**Crystals that contain oxygen: band gap and mean nearest-neighbour distance**

The table lists the band gap and mean nearest-neighbour distance of 7 crystals that contain oxygen, calculated with r2SCAN in the unnamed plane-wave code.

| crystal | structure | band gap (eV) | mean nearest-neighbour distance (Å) |
|---|---|---|---|
| Sr2MgB2O6 | C2/m | 5.5 | 1.660 |
| Ba3ZrHf2O9 | P4/mmm | 3.9 | 2.263 |
| SrSn2PbO6 | Pmn2_1 | 2.0 | 2.151 |
| MgBi2O6 | Pmn2_1 | 0.5 | 2.079 |
| Mg2NbO3 | Immm | 0.0 | 2.069 |
| ZrHfZn2O6 | P4/mmm | 0.0 | 2.186 |
| ZrNbPb2O6 | Pmm2 | 0.0 | 2.111 |

Sorting by mean nearest-neighbour distance gives no clear order in the band gap.